### Calculated maximum atomic spin moment and mean nearest-neighbour distance for crystals of four elements

The table below lists the maximum atomic spin moment and mean nearest-neighbour distance of 8 crystals of four elements, all calculated with PBEsol in VASP.

```
crystal             max. spin moment of an atom (μB)  mean nearest-neighbour distance (Å)
Fe8Co4Ni3Pd (Pmm2)                             2.599                               2.4566
FeCoNiPd (Pmm2)                                2.716                               2.4817
MnFeCo2Ni (Fmm2)                               2.204                               2.3926
VGaGeC (P3m1)                                  1.401                               2.0955
MnFeCo3Ni3 (P4mm)                              2.635                               2.4437
BaEuZr2O6 (P4/mmm)                             6.644                               2.2474
ZrHfCr4N6 (P3m1)                               2.413                               2.0915
BaSrMn2O5 (Pmmm)                               3.233                               2.0845
```

The mean nearest-neighbour distance does not appear to follow the maximum atomic spin moment in any clear way for this set of crystals.